### A table of elemental crystals with their volume per atom and density

The following table collects the volume per atom and density for 13 elemental crystals. Every entry comes from a calculation with r2SCAN+rVV10 in VASP 6.6.1.

```
crystal,volume per atom (Å³),density (g/cm³)
N (Pa-3),19.86,1.17
Ni (hcp),10.46,9.32
Lu (bcc),29.10,9.98
As (P6/mmm),24.67,5.04
Pt (bcc),15.39,21.05
Nb (bcc),17.87,8.63
C (C2/m),8.65,2.31
Zn (hcp),14.13,7.68
Bi (C2/m),33.13,10.47
Ir (bcc),14.74,21.66
Hf (bcc),21.91,13.53
In (I4/mmm),25.79,7.39
Hf (fcc),22.18,13.36
```

Plotting density against volume per atom for this table would show a scatter without a clear trend. Density follows from two numbers: the mean atomic mass and the volume per atom. Dividing the first (in u) by the second (in Å³) and multiplying by 1.6605 gives g/cm³. Reading down the volume per atom column, Bi has the largest value at 33.13 Å³, and C has the smallest at 8.65 Å³.